We calculated the shear modulus, band gap and bulk modulus of 6 crystals of space group Fm-3m with vdW-DF-C09 in SIESTA 5.4.2. The results are collected in the table.

| crystal | shear modulus (GPa) | band gap (eV) | bulk modulus (GPa) |
|---|---|---|---|
| CsKMg2F6 | 51.13 | 6.7 | 78 |
| KNaZn2F6 | 38.78 | 3.9 | 82 |
| Li3As | 36.26 | 1.2 | 43 |
| Li3Sb | 28.69 | 0.7 | 35 |
| CaSiF6 | 27.64 | 7.4 | 69 |
| Li3Bi | 24.67 | 0.4 | 31 |

The largest band gap belongs to CaSiF6 (7.4 eV). The smallest belongs to Li3Bi (0.4 eV). Crystals with a larger band gap mostly have a higher bulk modulus as well. CaSiF6 does not follow this tendency: its band gap is larger than that of KNaZn2F6 (7.4 eV compared with 3.9 eV), yet its bulk modulus is lower (69 GPa compared with 82 GPa). The series Li3As 1.2 eV, Li3Sb 0.7 eV, Li3Bi 0.4 eV differs in one element only, taken down its group, and the band gap decreases throughout.